Maximum zone-centre phonon frequency without LO shift, elastic constant C33 and elastic constant C13, crystals that contain aluminium

Calculated maximum zone-centre phonon frequency without LO shift, elastic constant C33 and elastic constant C13 for 17 crystals that contain aluminium. Method SevenNet-l3i5+D3(BJ), program SevenNet.

```
crystal,structure,"max. phonon at Γ, no LO shift (cm⁻¹)",C33 (GPa),C13 (GPa)
LaLuAl2O6,P4/mmm,847.04,335,138.36
Ca2TaAlO6,P4/mmm,814.90,264,101.52
Sc5Al3N8,R-3m,808.86,464,101.53
AlGaCu2O4,P-3m1,782.65,542,109.86
ScAlCu2O4,P-3m1,769.02,500,104.35
Sc4AlN5,R-3m,764.04,432,105.68
ScAl2InO6,P-3m1,756.61,306,134.91
YAl3O6,R3,753.39,294,99.40
Al2CS,R3m,730.60,183,42.89
LaAl2BiO6,P4/mmm,704.15,340,153.06
Zn3AlGaO6,R3m,655.64,297,108.98
ZnAlTlO4,R3m,632.35,245,116.90
AlIn3O6,R3,632.24,230,106.07
Al4TeSeS2,P3m1,521.19,32,9.28
Al5As3P2,R3m,440.36,146,51.14
Al2AsP,R3m,420.98,148,52.08
ScAlGa2S6,R3,375.04,144,60.41
```

Where the maximum zone-centre phonon frequency without LO shift is higher, the elastic constant C33 is mostly higher too. Counterexample: maximum zone-centre phonon frequency without LO shift of Ca2TaAlO6 is higher than that of LaAl2BiO6 (814.90 cm⁻¹, 704.15 cm⁻¹), yet the elastic constant C33 of Ca2TaAlO6 is lower (264 GPa, 340 GPa). One more deviation concerns LaLuAl2O6 and ScAlCu2O4. Of the two, LaLuAl2O6 has the higher maximum zone-centre phonon frequency without LO shift, 847.04 cm⁻¹ to 769.02 cm⁻¹. Its elastic constant C33 (335 GPa) is nevertheless lower than that of ScAlCu2O4 (500 GPa). 3 crystals contain sulfur. Their mean maximum zone-centre phonon frequency without LO shift is 542.28 cm⁻¹, against 698.73 cm⁻¹ for the rest.

Caveat: some of these crystals exist only on paper, and calculations of this kind do not show which of them can be made.